**Mean nearest-neighbour distance, elastic constant C33 and density of states near the Fermi level for a set of crystals of two elements**

This table holds calculated mean nearest-neighbour distance, elastic constant C33 and density of states near the Fermi level for 10 crystals of two elements. The calculations were done in SIESTA at the AM05 level.

```
crystal,mean nearest-neighbour distance (Å),C33 (GPa),DOS within 0.2 eV of the Fermi level (states/eV per atom)
NaIn2 (P6/mmm),3.11,31.26,0.45
NaAg2 (P6/mmm),2.80,126.82,0.26
NaAu2 (P6/mmm),2.79,183.34,0.24
NiSb (NiAs type),2.57,194.13,0.53
PtSb (NiAs type),2.75,250.16,0.44
AlNi (R-3m),2.49,363.74,0.41
NbP (WC type),2.52,417.09,0.26
WN (WC type),2.18,768.27,0.50
NbN (WC type),2.22,810.45,0.12
TaN (WC type),2.22,867.96,0.04
```

On the whole, a higher elastic constant C33 goes together with a smaller mean nearest-neighbour distance in this table. One exception is TaN. Its elastic constant C33 is higher than that of WN (867.96 GPa against 768.27 GPa), and still its mean nearest-neighbour distance, at 2.22 Å, is larger than that of WN, at 2.18 Å.